The table below lists the lattice parameter b, formation energy and lattice parameter a of 18 crystals of space group F222, all calculated with PBE in Quantum ESPRESSO.

```
crystal       b (Å)  formation energy (eV/atom)   a (Å)
TiWSi4       8.3049                     -0.4255  4.6854
TiVSi4       8.1251                     -0.5064  4.6916
TiMoSi4      8.2857                     -0.5081  4.6917
TaSiGe       8.7853                     -0.2786  4.9071
TiSiGe       8.4704                     -0.4647  4.9342
HfTaSi4      8.4928                     -0.4792  4.9404
HfTiSi4      8.4771                     -0.5040  4.9438
TiVGe4       8.5496                     -0.2805  4.9739
HfTiSi2Ge2   8.6274                     -0.4379  5.0439
TiNbGe4      8.7060                     -0.3786  5.0554
TiTaGe4      8.6987                     -0.3120  5.0624
ZrHfSi4      8.6669                     -0.5355  5.0877
ScTaGe4      8.8415                     -0.3371  5.1800
Cd2CuAuPb2  10.1193                      0.0079  5.3666
Cd2NiAuPb2   9.9176                      0.0245  5.4439
Cd2AuPtPb2   9.8943                     -0.1136  5.6088
Cd2AgAuPb2  10.1364                     -0.0297  5.6498
Na4SeSO8    10.1591                     -1.5605  6.0840
```

Lattice parameter b and lattice parameter a broadly move in the same direction in this set: a larger lattice parameter b tends to come with a larger lattice parameter a. Compare TaSiGe with TiVGe4. Although TaSiGe has the larger lattice parameter b, 8.7853 Å against 8.5496 Å, its lattice parameter a of 4.9071 Å is smaller than that of TiVGe4, 4.9739 Å.

The series TiVGe4 4.9739 Å, TiNbGe4 5.0554 Å, TiTaGe4 5.0624 Å swaps a single element for the next one down its group, and the lattice parameter a increases every time. Of all the entries, TiWSi4 has the smallest lattice parameter a (4.6854 Å), while Na4SeSO8 has the largest (6.0840 Å).